# Mean nearest-neighbour distance, Young's modulus, Poisson's ratio and bulk modulus across crystals that contain strontium

This table gives calculated mean nearest-neighbour distance, Young's modulus, Poisson's ratio and bulk modulus for 6 crystals that contain strontium. The calculations used r2SCAN and were run in the unnamed plane-wave code.

```
crystal	mean nearest-neighbour distance (Å)	Young's modulus (GPa)	Poisson's ratio	bulk modulus (GPa)
Ba2SrCaLi4Bi4 (C2/m)	3.0610	57	0.1945	30.95
SrO2 (I4/mmm)	1.8567	124	0.2621	86.66
Sr2AgSbO6 (I4/m)	2.1161	69	0.4086	125.97
SrSn2PbO6 (P4/mmm)	2.1992	244	0.2585	168.81
BaSrTiSnO6 (I-4)	2.1418	255	0.2523	171.34
Sr3ZrTiRuO9 (P3m1)	2.1272	244	0.2762	181.35
```

By mean nearest-neighbour distance, Ba2SrCaLi4Bi4 comes out on top with 3.0610 Å and SrO2 at the bottom with 1.8567 Å. The mean nearest-neighbour distance mostly goes down as the Poisson's ratio goes up. Compare Sr2AgSbO6 and SrO2. The Poisson's ratio is 0.4086 for Sr2AgSbO6 and 0.2621 for SrO2, so Sr2AgSbO6 has the higher Poisson's ratio. Still, its mean nearest-neighbour distance of 2.1161 Å is larger than the 1.8567 Å of SrO2.